Calculated volume per atom, elastic constant C11, elastic constant C44 and elastic constant C12 of crystals of two elements

I calculated the volume per atom, elastic constant C11, elastic constant C44 and elastic constant C12 of 17 crystals of two elements with LDA, running GPAW, and set out the values in the table below.

```
crystal     structure  volume per atom (Å³)  C11 (GPa)  C44 (GPa)  C12 (GPa)
HgSe      zinc blende                 27.98      67.64       22.7       52.9
Ga2Pd    antifluorite                 16.59     142.88       27.6      112.5
GeTe        rock salt                 24.96     185.99       29.9       −2.4
LaZn        CsCl type                 24.20      77.24       40.8       48.4
LaNi2     cubic Laves                 15.28     170.29       41.7      109.1
ZnSe      zinc blende                 21.49      98.30       43.5       59.1
YZn         CsCl type                 20.91     102.50       48.1       57.6
ScAg        CsCl type                 18.60     129.63       50.9       88.9
Ti3Hg      Cu3Au type                 16.43     191.32       72.2      113.9
TaMo        CsCl type                 15.94     429.86       75.4      170.9
ScZn        CsCl type                 17.25     125.59       76.3       75.0
CeB6            Pm-3m                  9.55     523.84       78.6       19.8
NiSi2        fluorite                 12.81     209.26       78.9      145.5
ScPd3      Cu3Au type                 14.85     252.27      104.0      154.0
NbW2           I4/mmm                 15.84     492.12      112.9      184.7
NiW3       Cu3Au type                 14.04     358.17      167.2      283.5
TiRh3      Cu3Au type                 13.46     411.67      196.7      209.0
```

No crystal in the table exceeds NiW3 in elastic constant C12 (283.5 GPa), and none falls below GeTe (−2.4 GPa). Looking down the table, I see that the crystals with a higher elastic constant C12 mostly show a higher elastic constant C44 too. I note an exception in Ga2Pd and CeB6. Although Ga2Pd has a higher elastic constant C12 (112.5 GPa) than CeB6 (19.8 GPa), its elastic constant C44 of 27.6 GPa is lower than the 78.6 GPa found for CeB6. I have separated the 3 crystals that contain nickel from the rest. Their mean elastic constant C12 is 179.4 GPa, against 96.0 GPa for the others. Along ScZn 75.0 GPa, YZn 57.6 GPa, LaZn 48.4 GPa, with one element replaced by the next one down its group each time, the elastic constant C12 decreases without interruption.